**Table of lattice parameter a and density: crystals of space group P2_13 that contain germanium**

Below are the lattice parameter a and density of 7 crystals of space group P2_13 that contain germanium, all calculated in UPET 0.3.1 at the PET-OMat-S level.

```
crystal,a (Å),density (g/cm³)
VGe,4.884,7.0
CoGe,4.641,8.7
TaGe,5.146,12.4
RhGe,4.921,9.8
TiGe,5.090,6.1
NbGe,5.169,8.0
ReGe,4.946,14.2
```

Sorting by density gives no clear order in lattice parameter a. In the series VGe 4.884 Å, NbGe 5.169 Å, TaGe 5.146 Å, one element moves down its group, but the lattice parameter a does not change in one direction. NbGe has the largest lattice parameter a in the table, 5.169 Å, and CoGe the smallest, 4.641 Å.